# Maximum shift of a host atom, density of states near the Fermi level and maximum atomic spin moment of point defects in crystals that contain nickel

Here we collect 13 point defects in crystals that contain nickel together with their maximum shift of a host atom, density of states near the Fermi level and maximum atomic spin moment. Every value was calculated with PBEsol, using Quantum ESPRESSO.

| crystal | crystal structure | defect | max. shift of a host atom (Å) | DOS within 0.4 eV of the Fermi level (states/eV per atom) | max. spin moment of an atom (μB) |
|---|---|---|---|---|---|
| Ni | fcc | Ni interstitial, cell of 28 atoms | 0.325 | 1.461 | 0.7 |
| MnNi2Sb | Heusler | Sb vacancy, cell of 31 atoms | 0.214 | 0.630 | 3.6 |
| NiCuPt | half-Heusler | Ni vacancy, cell of 23 atoms | 0.158 | 1.285 | 0.8 |
| Fe3Co2Ni | P4/mmm | Ni vacancy, cell of 23 atoms | 0.094 | 0.873 | 2.8 |
| Al3CoNiIr | P4mm | Ni vacancy, cell of 23 atoms | 0.072 | 0.392 | 0.4 |
| FeNi6Pt | P4/mmm | Ni vacancy (next to 8 Ni and 4 Pt), cell of 31 atoms | 0.072 | 1.149 | 2.8 |
| CoNi3Pd4 | R-3m | Pd-on-Co antisite, cell of 32 atoms | 0.057 | 1.367 | 2.1 |
| MnNiSb | half-Heusler | Mn vacancy, cell of 23 atoms | 0.056 | 0.391 | 3.4 |
| FeNi2Pd | P4/mmm | Ni-on-Pd antisite, cell of 32 atoms | 0.053 | 0.869 | 3.1 |
| FeCo2Ni | I-4m2 | Co vacancy (site 1 of 2), cell of 31 atoms | 0.048 | 0.984 | 2.7 |
| FeNi | R-3m | Ni vacancy, cell of 31 atoms | 0.039 | 1.051 | 2.6 |
| NiPt | P4/mmm | Ni vacancy, cell of 31 atoms | 0.037 | 1.421 | 0.9 |
| CoNi | R-3m | Ni vacancy, cell of 31 atoms | 0.032 | 1.197 | 1.8 |

Of all the crystals in the table, the Ni interstitial in Ni has the largest maximum shift of a host atom, 0.325 Å, and the Ni vacancy in CoNi the smallest, 0.032 Å. Knowing the maximum shift of a host atom of a crystal in this table tells us little about its density of states near the Fermi level. A similar maximum shift of a host atom does not guarantee a similar density of states near the Fermi level. The Pd-on-Co antisite in CoNi3Pd4 has 0.057 Å and the Mn vacancy in MnNiSb has 0.056 Å, but their densities of states near the Fermi level are 1.367 states/eV per atom and 0.391 states/eV per atom.